Crystals of three elements compared by formation energy, mean nearest-neighbour distance and minimum direct gap

Calculations with PBEsol in VASP 6.6.1 gave the formation energy, mean nearest-neighbour distance and minimum direct gap of the 12 crystals of three elements in this table. The formula alone fixes the mean atomic mass, so it is not a result of the calculations.

\begin{tabular}{lrrrrr}
\hline
crystal & structure & formation energy (eV/atom) & mean nearest-neighbour distance (Å) & mean atomic mass (u) & minimum direct gap (eV) \\
\hline
ZnPb4Se5 & I-4m2 & -0.309 & 2.7982 & 129 & 0.52 \\
HfSnS4 & P2\_1 & -0.880 & 2.4915 & 71 & 0.86 \\
Li3AgF4 & R-3m & -2.445 & 2.0635 & 26 & 2.38 \\
LaSc3O6 & Imm2 & -3.546 & 2.0839 & 37 & 3.57 \\
Sc4GaN5 & C2/m & -1.672 & 2.1972 & 32 & 1.21 \\
CaHfO3 & P4mm & -3.395 & 2.0868 & 53 & 4.01 \\
ZnTl3Cl5 & I4/mcm & -1.059 & 2.6639 & 95 & 3.08 \\
Hf2SN2 & Immm & -1.848 & 2.2130 & 83 & 2.00 \\
Mg3ZnS4 & C2/m & -1.243 & 2.5515 & 33 & 1.92 \\
NaInS2 & I-42d & -0.862 & 2.5377 & 50 & 1.96 \\
Zn2FeH6 & Fm-3m & 0.007 & 1.6818 & 21 & 2.04 \\
Sc2SnO5 & Cmcm & -2.924 & 2.0304 & 36 & 3.68 \\
\hline
\end{tabular}

Where the mean atomic mass is higher, the mean nearest-neighbour distance tends to be larger as well. The tendency does not hold for CaHfO3 against Mg3ZnS4. With a mean atomic mass of 53 u against 33 u, CaHfO3 still has a mean nearest-neighbour distance of 2.0868 Å, which is smaller than the 2.5515 Å of Mg3ZnS4. Likewise, LaSc3O6 has a higher mean atomic mass than Sc4GaN5, 37 u compared with 32 u, and still its mean nearest-neighbour distance is smaller, 2.0839 Å compared with 2.1972 Å.